**Computed refractive index and minimum optical phonon frequency of crystals that contain niobium**

Calculations with PBE in VASP 6.6.1 were carried out for 9 crystals that contain niobium. The table lists the resulting refractive index and minimum optical phonon frequency.

```
crystal    structure  long-wavelength refractive index  min. optical phonon at Γ (cm⁻¹)
NbAlSi2O8      I-4m2                              2.11                            -77.8
LaNbSi2O8      I-4m2                              2.15                             95.8
NaLiNb2O6         R3                              2.26                            123.8
K2TaNbO6        Pmm2                              2.32                           -143.4
LiNbWO6           R3                              2.38                            113.2
NbBiO4          P2/c                              2.61                             55.5
NbNO          I4_1md                              2.97                             72.4
KNbS3            R3m                              3.20                             87.3
LiNbS2      P6_3/mmc                              3.47                             57.2
```

The minimum optical phonon frequency did not follow the refractive index in any evident way. The refractive index of NbAlSi2O8 (2.11) was close to that of LaNbSi2O8 (2.15), while the minimum optical phonon frequency differed markedly, at -77.8 cm⁻¹ and 95.8 cm⁻¹. Of the entries, 3 contain lithium. Their mean minimum optical phonon frequency was 98.1 cm⁻¹, against 15.0 cm⁻¹ for the others.

Imaginary phonon frequencies were entered in the table as negative values. Each of these meant that the structure was not stable in the form that was computed. The results said nothing about whether all of these crystals could be made. Several were purely hypothetical.